Listed below are 7 crystals that contain zinc with their band gaps. These are calculated values, obtained with PBE+D3 in CP2K 2026.2. The calculations used crystal structures that had previously been relaxed with PBE. The mean atomic mass follows from the formula alone and was not calculated.

```
crystal     structure  band gap (eV)  mean atomic mass (u)
Mg6Zn2GaN      P4/mmm            0.0                  36.0
Mg6Zn2BN       P4/mmm            0.0                  30.1
ZnGeO3            R3c            1.3                  37.2
Mg3Zn2O5         Immm            2.5                  28.4
MgZnO2         Pmn2_1            1.7                  30.4
Mg2Zn5Te6S        R3m            0.7                  83.8
Cs2CaZnBr6      Fm-3m            2.4                  85.1
```

Across these crystals, the mean atomic mass and the band gap vary without any clear relation to each other. For Mg6Zn2BN and MgZnO2, the mean atomic mass hardly differs (30.1 u against 30.4 u), while the band gap differs clearly (0.0 eV against 1.7 eV).